This section collects mean nearest-neighbour distance and surface energy for 15 films with (100) faces that contain palladium. All values are my own MACE-MPA-0 results from MACE.

```
crystal          crystal structure    film  mean nearest-neighbour distance (Å)  surface energy (J/m²)
Co6Pd(100)                    C2/m   4.2 Å                                2.405                   2.23
Co3Pd(100)                    Imm2   5.1 Å                                2.421                   2.01
Zr2Pd(100)                  I4/mmm   8.3 Å                                2.870                   1.79
Ni3Pd2(100)                   C2/m   3.7 Å                                2.480                   1.76
Pd2Rh(100)                    C2/m  20.2 Å                                2.732                   1.69
PdSi(100)                     Pnma   8.3 Å                                2.448                   1.49
PdPtSi2(100)                Pmn2_1   5.3 Å                                2.416                   1.39
SrFePdGe2(100)               I-4m2   8.5 Å                                2.581                   1.02
CeGa2Pd2(100)               P4/nmm   8.4 Å                                2.642                   1.02
GaNiPdAs(100)               Pmn2_1   5.2 Å                                2.394                   1.00
SrPd2Ge2(100)               I4/mmm   4.4 Å                                2.610                   0.79
PdPtGe2(100)                Pmn2_1   3.6 Å                                2.517                   0.77
BaPdSiGe2(100)                I4mm   9.0 Å                                2.698                   0.62
KLaPdO3(100)                  C2/m  19.6 Å                                2.240                   0.54
Na4PdPtAs4(100)               C2/m   6.8 Å                                2.734                   0.27
```

Zr2Pd(100) has the largest mean nearest-neighbour distance in the table, at 2.870 Å, and KLaPdO3(100) the smallest, at 2.240 Å. For these crystals, mean nearest-neighbour distance and surface energy appear unrelated.